### Tabulated change in volume per atom, distance to the site's neighbours and density of states near the Fermi level for point defects in crystals that contain cadmium

In the table that follows, 18 point defects in crystals that contain cadmium are listed together with their change in volume per atom, distance to the site's neighbours and density of states near the Fermi level, as calculated with PBEsol in VASP 6.6.1.

```
crystal      crystal structure                      defect  change in volume (%)  mean distance to neighbours (Å)  DOS within 0.4 eV of the Fermi level (states/eV per atom)
TiZnCdPd                  Pmm2                    12.5% Al                  0.35                            2.836                                                       0.75
Mg3Zr2Ti2Cd               I4mm                      25% Ta                 −2.14                            3.031                                                       0.72
Mn2CdSi                 P4/mmm                    12.5% In                  2.98                            2.677                                                       0.64
ScCd3                 P6_3/mmc  Mn-doped, cell of 24 atoms                 −1.33                            3.014                                                       0.57
Cd6SnSb                 P4/mmm                    16.7% Pb                  4.18                            3.248                                                       0.42
Cd3Pd               Cu3Au type  Co-doped, cell of 32 atoms                 −0.62                            2.905                                                       0.40
Al5Cd2                  I4/mmm  Li-doped, cell of 35 atoms                 −1.27                            2.911                                                       0.37
Li6Tl5Cd                  P3m1  Zn-doped, cell of 36 atoms                 −1.80                            3.079                                                       0.32
CdPd5As                 P4/mmm                       5% Zn                 −0.11                            2.810                                                       0.29
MgCd4Ag5                P4/mmm                      20% Pd                 −1.82                            2.992                                                       0.29
LiLaCdP2                  Pmmm                      25% Ga                 −1.04                            2.706                                                       0.29
SrInCdSb2                 P3m1                    8.33% Sn                 −0.32                            2.911                                                       0.27
Na5Cd2As3               I4/mmm                      20% Ba                 11.65                            3.377                                                       0.27
CdAg                 CsCl type                    6.25% Li                 −0.46                            2.855                                                       0.25
Cd                         hcp                    4.17% Al                 −1.68                            2.930                                                       0.25
Li2CdSiGe2                 R3m  Zn-doped, cell of 24 atoms                  1.14                            2.912                                                       0.24
Cd2SnTeSe2                P3m1   S-doped, cell of 24 atoms                 −0.84                            2.834                                                       0.13
LiCdC12                 P6/mmm  Hg-doped, cell of 56 atoms                 −0.22                            3.730                                                       0.13
```

The distance to the site's neighbours and the density of states near the Fermi level do not appear to be related in any clear way for the crystals listed here. The comparison of TiZnCdPd with 12.5% Al with S-doped Cd2SnTeSe2 is instructive. With a distance to the site's neighbours of 2.836 Å and 2.834 Å, respectively, the two are almost alike in this respect, but their densities of states near the Fermi level of 0.75 states/eV per atom and 0.13 states/eV per atom are clearly distinct.